### Crystals of space group Pmn2_1 that contain silver: calculated volume per atom, lattice parameter c and transverse speed of sound

The table that follows reports the volume per atom, lattice parameter c and transverse speed of sound of 6 crystals of space group Pmn2_1 that contain silver, each calculated with PET-OMAD-S in UPET.

| crystal | volume per atom (Å³) | c (Å) | transverse speed of sound (km/s) |
|---|---|---|---|
| Zn2GaAgS4 | 20.07 | 6.32 | 2.5 |
| Cu2AgSn | 15.29 | 5.55 | 1.8 |
| CdAg2SnS4 | 23.77 | 6.69 | 1.8 |
| GaAgHg2S4 | 23.06 | 6.62 | 1.7 |
| InCuAg2 | 16.35 | 5.75 | 1.6 |
| CuAg2Pb | 18.18 | 5.80 | 1.4 |

Every crystal holds the same place in the ranking by lattice parameter c as in the ranking by volume per atom. The mean lattice parameter c is 6.54 Å among the 3 crystals that contain sulfur and 5.70 Å among the rest. The lattice parameter c ranges from 5.55 Å for Cu2AgSn up to 6.69 Å for CdAg2SnS4.